**Films that contain arsenic: ionisation energy, electron affinity and minimum direct gap**

I ran PBE+D3(BJ) calculations in SIESTA for 9 films that contain arsenic. The table gives the resulting ionisation energy, electron affinity and minimum direct gap for each of them. For the structures themselves I relied on a prior relaxation with PBEsol.

\begin{tabular}{lrrrrr}
\hline
crystal & crystal structure & film & ionisation energy (eV) & electron affinity (eV) & minimum direct gap (eV) \\
\hline
Al5Sb4As(11-20) & R3m & 8.6 Å & 4.77 & 4.008 & 1.1 \\
GaAlAs2(11-20) & P3m1 & 16.0 Å & 5.03 & 3.836 & 1.3 \\
AlGa2As3(100) & Imm2 & 8.1 Å & 5.03 & 3.935 & 1.3 \\
GaIn4AsP4(010) & Cm & 8.2 Å & 5.05 & 3.765 & 1.3 \\
Al2GaAs3(100) & I-4m2 & 8.0 Å & 5.12 & 4.010 & 1.7 \\
Cd2AsBr(11-20) & P3m1 & 6.7 Å & 5.20 & 3.949 & 1.3 \\
Al5As2P3(100) & Imm2 & 5.9 Å & 5.30 & 5.044 & 0.5 \\
Ga2AsP(11-20) & P3m1 & 5.9 Å & 5.37 & 4.437 & 1.4 \\
Al4AsP3(010) & Cm & 9.8 Å & 5.42 & 4.521 & 1.1 \\
\hline
\end{tabular}

The ionisation energy ranges from 4.77 eV for Al5Sb4As(11-20) up to 5.42 eV for Al4AsP3(010). Crystals with a larger electron affinity mostly have a higher ionisation energy as well.

Not every pair fits. The ionisation energy of Al5Sb4As(11-20) is lower than that of GaIn4AsP4(010) (4.77 eV against 5.05 eV), although the electron affinity of Al5Sb4As(11-20) is larger (4.008 eV against 3.765 eV). If I take only the 4 crystals that contain phosphorus, the mean ionisation energy is 5.29 eV. Without them it is 5.03 eV.